Using PET-OMat-S+D3(BJ) in UPET, the lattice parameter a and density were calculated for 12 crystals of space group P-43m that contain sulfur, and the results are tabulated below. The mean atomic mass is not a calculated result but follows from the formula.

| crystal | a (Å) | mean atomic mass (u) | density (g/cm³) |
|---|---|---|---|
| Be4Se3S | 5.036 | 38 | 3.965 |
| Mg4Se3S | 5.842 | 46 | 3.050 |
| Zn3CdS4 | 5.499 | 55 | 4.361 |
| TaCu3S4 | 5.400 | 62 | 5.269 |
| Zn4Se3S | 5.590 | 66 | 5.042 |
| ZnCd3S4 | 5.739 | 66 | 4.663 |
| Y4Sb2S3 | 6.664 | 77 | 3.901 |
| Cd4SeS3 | 5.928 | 78 | 4.981 |
| Cd4Se3S | 6.058 | 90 | 5.368 |
| Hg4TeS3 | 6.084 | 128 | 7.566 |
| Hg4Se3S | 6.116 | 134 | 7.777 |
| Hg4Te3S | 6.398 | 152 | 7.717 |

The lattice parameter a of Y4Sb2S3 is the largest in the table, at 6.664 Å, and that of Be4Se3S the smallest, at 5.036 Å. The mean atomic mass and the lattice parameter a broadly move together: crystals with a higher mean atomic mass generally have a larger lattice parameter a. Compare Hg4TeS3 with Y4Sb2S3: the mean atomic mass is 128 u against 77 u, so higher for Hg4TeS3, while the lattice parameter a of Hg4TeS3 is smaller, 6.084 Å against 6.664 Å. Moving one element down its group gives Zn4Se3S 5.590 Å, Cd4Se3S 6.058 Å, Hg4Se3S 6.116 Å, and the lattice parameter a increases at each step. Crystals that contain mercury (3 in the table) average 6.199 Å in lattice parameter a, and the rest 5.751 Å.